Calculations with PET-OMAD-S in UPET 0.3.1 were carried out for 10 crystals of space group Cc that contain arsenic, and the resulting volume per atom and lattice parameter c are tabulated below.

| crystal | volume per atom (Å³) | c (Å) |
|---|---|---|
| GaAlAs2 | 22.83 | 7.71 |
| Al2GaAs3 | 22.86 | 6.95 |
| Ga3AlAs4 | 22.78 | 7.71 |
| CuGe2As3 | 21.82 | 6.86 |
| AlGa2As3 | 22.80 | 6.94 |
| In2CdSnAs3P | 27.39 | 8.51 |
| AlIn3As4 | 26.80 | 7.32 |
| AlIn2As3 | 26.29 | 7.27 |
| Sr2Hf2Pb2As | 27.52 | 6.32 |
| GaAl3As4 | 22.87 | 6.95 |

When the volume per atom is compared with the lattice parameter c, no consistent pattern is found for these crystals. Of the crystals listed, In2CdSnAs3P has the largest lattice parameter c (8.51 Å), while Sr2Hf2Pb2As has the smallest lattice parameter c (6.32 Å). A similar volume per atom does not guarantee a similar lattice parameter c. For In2CdSnAs3P and Sr2Hf2Pb2As, the volume per atom is 27.39 Å³ and 27.52 Å³, but the lattice parameter c is 8.51 Å and 6.32 Å.